What we had here were 11 crystals of space group R3m, and for each of them we calculated the formation energy, minimum optical phonon frequency, elastic constant C11 and mean nearest-neighbour distance with PET-OMat-S, using UPET.

\begin{tabular}{lrrrr}
\hline
crystal & formation energy (eV/atom) & min. optical phonon at Γ (cm⁻¹) & C11 (GPa) & mean nearest-neighbour distance (Å) \\
\hline
Si9Ge2Sn3 & 0.12 & 13.56 & 103 & 2.454 \\
In4BAs2P3 & 0.05 & 33.63 & 65 & 2.444 \\
Si4GeC5 & -0.13 & 131.33 & 453 & 1.901 \\
Al4InSb5 & -0.13 & 29.27 & 82 & 2.710 \\
Ga3In4N7 & -0.13 & 43.72 & 234 & 2.049 \\
Ta3Co7W3 & -0.15 & 66.39 & 393 & 2.509 \\
V2MnCoSb2 & -0.16 & 110.04 & 196 & 2.477 \\
Ga2In3P5 & -0.28 & 41.34 & 115 & 2.469 \\
Ti2AlPd2P & -0.60 & 94.54 & 209 & 2.544 \\
Zn5Te2S3 & -0.61 & 31.04 & 88 & 2.418 \\
HfTa2Nb2N5 & -1.10 & 67.73 & 386 & 2.212 \\
\hline
\end{tabular}

On the whole, minimum optical phonon frequency and elastic constant C11 moved together here. Where the minimum optical phonon frequency was higher, the elastic constant C11 was mostly higher. An exception we marked was In4BAs2P3. Its minimum optical phonon frequency of 33.63 cm⁻¹ was higher than the 13.56 cm⁻¹ of Si9Ge2Sn3, but its elastic constant C11 of 65 GPa came out lower than the 103 GPa of Si9Ge2Sn3. The highest elastic constant C11 in the table belonged to Si4GeC5 (453 GPa), and the lowest elastic constant C11 belonged to In4BAs2P3 (65 GPa). Averaged over the 4 crystals that contain indium, the elastic constant C11 came to 124 GPa, and over the rest to 261 GPa.